# Table of volumes per atom for crystals that contain oxygen

Listed here are 11 crystals that contain oxygen with their volumes per atom. The values were calculated with SevenNet-l3i5, using SevenNet. The mean atomic mass requires no calculation beyond the formula itself.

```
crystal,structure,volume per atom (Å³),mean atomic mass (u)
NbPb2BiO6,P4/mmm,15.6,81.2
BaSn2PbO6,Amm2,14.5,67.8
BaSnO3,R-3c,14.7,60.8
WSnO5,Amm2,14.6,54.6
Co2ReWO8,P2,11.4,51.3
BaHfAl2O6,I-42m,11.0,46.6
Sr3Zr2NbO9,P4/mmm,14.5,45.5
HfTiSi2O8,I-4m2,10.5,34.2
KNaNbVO6,Pmmm,12.1,30.2
TiVO4,Cmmm,10.5,27.1
SrCaC2O6,Pmc2_1,12.8,24.8
```

On the whole, the mean atomic mass is higher where the volume per atom is larger. The tendency does not hold for SrCaC2O6 and BaHfAl2O6. With a volume per atom of 12.8 Å³, SrCaC2O6 exceeds BaHfAl2O6 (11.0 Å³), while its mean atomic mass of 24.8 u is lower than the 46.6 u of BaHfAl2O6.

Another exception concerns Sr3Zr2NbO9 and Co2ReWO8. Of the two, Sr3Zr2NbO9 has the larger volume per atom, 14.5 Å³ as opposed to 11.4 Å³, whereas its mean atomic mass is lower: 45.5 u for Sr3Zr2NbO9 and 51.3 u for Co2ReWO8. The 3 crystals that contain tin have a mean volume per atom of 14.6 Å³, against 12.3 Å³ for the others.